For 15 point defects in crystals that contain platinum, the outward shift of the neighbours and maximum shift of a host atom were calculated with EAM in LAMMPS. The values are given below.

| crystal | crystal structure | defect | mean outward shift of neighbours (Å) | max. shift of a host atom (Å) |
|---|---|---|---|---|
| PdPt | P4/mmm | Pt vacancy, cell of 31 atoms | -0.05 | 0.08 |
| Au2PdPt | P2/m | Pt-on-Au antisite (next to 6 Au, 4 Pd and 2 Pt), cell of 32 atoms | -0.02 | 0.03 |
| Pd3Pt | Cu3Au type | Pd vacancy, cell of 31 atoms | -0.05 | 0.06 |
| Fe12PdPt3 | I4/mmm | Pt vacancy (site 2 of 2), cell of 31 atoms | -0.04 | 0.06 |
| FeCo2Pt | Pmmm | Co vacancy, cell of 31 atoms | -0.04 | 0.13 |
| FeNi3Pt4 | P-4m2 | Fe vacancy, cell of 31 atoms | -0.03 | 0.07 |
| Pd4Pt | R-3m | Pt-on-Pd antisite (next to 9 Pd and 3 Pt), cell of 35 atoms | 0.00 | 0.01 |
| CoNiPt | P3m1 | Ni-on-Co antisite, cell of 27 atoms | 0.00 | 0.00 |
| FeCo2Ni4Pt | P-4m2 | Co-on-Fe antisite, cell of 32 atoms | 0.00 | 0.01 |
| FeNi4Pd2Pt | P4mm | Fe-on-Ni antisite (next to 4 Ni, 4 Pd and 4 Pt), cell of 32 atoms | 0.00 | 0.02 |
| FePt3 | Cu3Au type | Pt vacancy, cell of 31 atoms | -0.05 | 0.07 |
| Fe3Ni5Pt4 | Cmmm | Fe-on-Ni antisite (next to 4 Fe, 6 Ni and 2 Pt), cell of 24 atoms | 0.00 | 0.01 |
| Ni2PdPt | Pmmm | Pd-on-Pt antisite, cell of 32 atoms | 0.01 | 0.02 |
| Pd2Pt | P-3m1 | Pd vacancy (next to 9 Pd and 3 Pt), cell of 23 atoms | -0.03 | 0.06 |
| Au3Pt | Cu3Au type | Au vacancy, cell of 31 atoms | -0.04 | 0.09 |

The largest maximum shift of a host atom in the table is found for the Co vacancy in FeCo2Pt (0.13 Å), the smallest for the Ni-on-Co antisite in CoNiPt (0.00 Å). Where the outward shift of the neighbours is larger, the maximum shift of a host atom is mostly smaller. An exception is the Co vacancy in FeCo2Pt: its outward shift of the neighbours is larger than that of the Pd vacancy in Pd3Pt (-0.04 Å against -0.05 Å), yet its maximum shift of a host atom is larger (0.13 Å against 0.06 Å). The 6 crystals that contain nickel have a mean maximum shift of a host atom of 0.02 Å, the others one of 0.07 Å.